**Transverse speed of sound, volume per atom, Poisson's ratio and elastic constant C44 of crystals that contain gallium**

Each row holds one of 10 crystals that contain gallium, with its transverse speed of sound, volume per atom, Poisson's ratio and elastic constant C44 as calculated by LDA in SIESTA 5.4.2.

```
crystal,transverse speed of sound (km/s),volume per atom (Å³),Poisson's ratio,C44 (GPa)
Ba2GaSbO6 (P4/mmm),3.9,13.0,0.2191,114
GaPb2SbO6 (P4/mmm),3.3,12.4,0.2565,94
Ga3As2P (I-4m2),3.1,21.5,0.2450,61
AlGa2As3 (I-4m2),3.0,22.5,0.2531,55
GaAs (zinc blende),2.9,22.4,0.2449,57
LiGa (Fd-3m),2.8,14.1,0.2226,57
GaAlSb2 (P-4m2),2.5,28.5,0.2613,40
GaInAs2 (R3m),2.5,25.0,0.2782,31
GaInSb2 (P3m1),2.1,31.0,0.2832,21
Ga2Au (antifluorite),1.3,18.4,0.4162,24
```

As a rule, though not without exceptions, the elastic constant C44 is higher where the transverse speed of sound is higher. Compare AlGa2As3 with LiGa: AlGa2As3 has a higher transverse speed of sound (3.0 km/s against 2.8 km/s), and still its elastic constant C44 is lower (55 GPa against 57 GPa). At 114 GPa, the elastic constant C44 of Ba2GaSbO6 is the highest in the table. GaInSb2 sits at the other end with 21 GPa.